Calculations with PBEsol in the unnamed code gave density of states near the Fermi level, distance to the site's neighbours and change in volume per atom for 8 point defects in crystals that contain tungsten. The results are listed below.

| crystal | crystal structure | defect | DOS within 0.4 eV of the Fermi level (states/eV per atom) | mean distance to neighbours (Å) | change in volume (%) |
|---|---|---|---|---|---|
| WMo2 | C2/m | 25% Pb | 0.6 | 2.83 | 6.7 |
| Ti3Al8W | Amm2 | Mn-doped, cell of 36 atoms | 0.5 | 2.77 | -0.8 |
| WSiGe | Amm2 | 25% Sn | 0.2 | 2.76 | 3.9 |
| W7Mo | P-4m2 | 7.14% Mn | 0.6 | 2.76 | -2.1 |
| W3Si5Ge | Fmm2 | As-doped, cell of 27 atoms | 0.2 | 2.66 | 0.9 |
| WSi2 | I4/mmm | Ru-doped, cell of 48 atoms | 0.2 | 2.61 | -0.2 |
| W2Mo3Si3 | Ibam | Ge-doped, cell of 32 atoms | 0.6 | 2.59 | 0.5 |
| Ni4W | I4/m | 25% Mo | 1.0 | 2.52 | -0.1 |

The distance to the site's neighbours is largest for WMo2 with 25% Pb (2.83 Å) and smallest for Ni4W with 25% Mo (2.52 Å). In this table, the density of states near the Fermi level does not follow the distance to the site's neighbours in any clear way.